For each of 19 crystals that contain tantalum, the transverse speed of sound, elastic constant C33 and maximum zone-centre phonon frequency without LO shift given in the table were obtained from PET-MAD-S 1.6 calculations carried out with UPET.

| crystal | transverse speed of sound (km/s) | C33 (GPa) | max. phonon at Γ, no LO shift (cm⁻¹) |
|---|---|---|---|
| TaVC2 (P-6) | 3.521 | 565 | 801.4 |
| K2TaBiO6 (P4/mmm) | 3.974 | 333 | 761.8 |
| Ba2TaInO6 (P4/mmm) | 3.365 | 229 | 754.0 |
| Ta2VCN2 (P3m1) | 4.165 | 747 | 719.4 |
| Zr2TaNbN4 (P-6m2) | 4.353 | 534 | 688.5 |
| HfTa2NbC4 (R3m) | 3.536 | 385 | 655.3 |
| TaMoC2 (R3m) | 2.068 | 258 | 614.2 |
| Ta2C (CdI2 type) | 2.880 | 462 | 608.0 |
| Hf2Ta3C5 (I4/mmm) | 3.342 | 582 | 607.9 |
| Ta4NbC5 (P-6m2) | 2.823 | 523 | 577.8 |
| TaW2CN2 (P-6m2) | 3.308 | 619 | 533.9 |
| TaNbC2 (P4/mmm) | 3.485 | 575 | 515.1 |
| TaW2N3 (R32) | 3.063 | 590 | 513.5 |
| ZrTaSi2 (R-3m) | 2.686 | 178 | 375.3 |
| Ta4Cu3 (P6/mmm) | 2.715 | 313 | 304.4 |
| TaNb2AlW4 (P4/mmm) | 2.468 | 299 | 298.0 |
| TaCu5 (P6_322) | 2.333 | 284 | 235.3 |
| TiTa2Nb2Ru5 (P4/mmm) | 2.085 | 209 | 231.4 |
| Ta3NbRu4 (I4/mmm) | 1.916 | 248 | 212.2 |

The transverse speed of sound ranges from 1.916 km/s for Ta3NbRu4 to 4.353 km/s for Zr2TaNbN4. Crystals with a higher maximum zone-centre phonon frequency without LO shift tend to have a higher transverse speed of sound as well, although the trend is not without exceptions. One departure from the trend concerns TaMoC2 and TaW2N3. With 614.2 cm⁻¹ against 513.5 cm⁻¹, TaMoC2 has the higher maximum zone-centre phonon frequency without LO shift, but its transverse speed of sound (2.068 km/s) is lower than that of TaW2N3 (3.063 km/s). The tendency is also not borne out by TaVC2 and Zr2TaNbN4. In this case the crystal with the higher maximum zone-centre phonon frequency without LO shift, TaVC2 at 801.4 cm⁻¹ versus 688.5 cm⁻¹, has the lower transverse speed of sound, 3.521 km/s against 4.353 km/s. Taking separately the 4 crystals that contain nitrogen, one finds a mean transverse speed of sound of 3.722 km/s for them and of 2.880 km/s for the rest. Although TaMoC2 and Hf2Ta3C5 are close in maximum zone-centre phonon frequency without LO shift, at 614.2 cm⁻¹ and 607.9 cm⁻¹, their transverse speed of sound differs markedly, being 2.068 km/s and 3.342 km/s respectively.